Calculated values of the mean nearest-neighbour distance, density and band gap for 10 crystals of space group P6_3/mcm are summarized below. The calculations used r2SCAN as implemented in VASP.

| crystal | mean nearest-neighbour distance (Å) | density (g/cm³) | band gap (eV) |
|---|---|---|---|
| Ti3V2Ge3 | 2.55 | 6.40 | 0.0 |
| Hf5Ge3 | 2.73 | 12.22 | 0.0 |
| Zr5Bi4 | 2.99 | 9.96 | 0.0 |
| Zr5AgSn3 | 2.93 | 7.80 | 0.0 |
| Mn5Si3 | 2.29 | 6.82 | 0.0 |
| Cs2CO3 | 1.91 | 4.39 | 3.8 |
| Li2CO3 | 1.57 | 2.56 | 4.4 |
| Rb2CO3 | 1.84 | 3.71 | 4.5 |
| Na2CO3 | 1.66 | 2.75 | 4.9 |
| K2CO3 | 1.78 | 2.57 | 5.0 |

Taking only the 5 crystals that contain oxygen, the mean band gap comes to 4.5 eV. Over all other entries it is 0.0 eV. In general, the density is lower where the band gap is larger, with some exceptions. Compared with Li2CO3, Na2CO3 has a larger band gap (4.9 eV versus 4.4 eV) but a density that is higher (2.75 g/cm³ versus 2.56 g/cm³), contrary to the general tendency.